For 10 crystals that contain tin we calculated the density, mean nearest-neighbour distance and density of states near the Fermi level with PBE in VASP, and the table collects those values.

| crystal | density (g/cm³) | mean nearest-neighbour distance (Å) | DOS within 0.2 eV of the Fermi level (states/eV per atom) |
|---|---|---|---|
| LuAlSnC2 (P-4m2) | 6.48 | 2.35 | 0.490 |
| TaGeSnC (P3m1) | 8.53 | 2.23 | 0.531 |
| W3GeSn5 (Fmm2) | 11.67 | 2.84 | 0.302 |
| Hf6GaSn (P-6m2) | 12.43 | 3.08 | 0.569 |
| Na2InSn (P6_3/mmc) | 3.89 | 3.16 | 0.510 |
| CuAuSn2 (P-6m2) | 9.60 | 2.69 | 0.359 |
| Ag3Pt3SnSb (Pmm2) | 13.11 | 2.83 | 0.436 |
| Rh3Sn2S2 (R-3m) | 7.96 | 2.46 | 0.617 |
| GeSn4Pb3 (Pm) | 6.45 | 2.85 | 0.214 |
| FeWSn2 (P2_1) | 10.91 | 2.67 | 0.760 |

For density, the two ends are Ag3Pt3SnSb at 13.11 g/cm³ and Na2InSn at 3.89 g/cm³. Density of states near the Fermi level and density don't seem to be connected in any clear way for these crystals.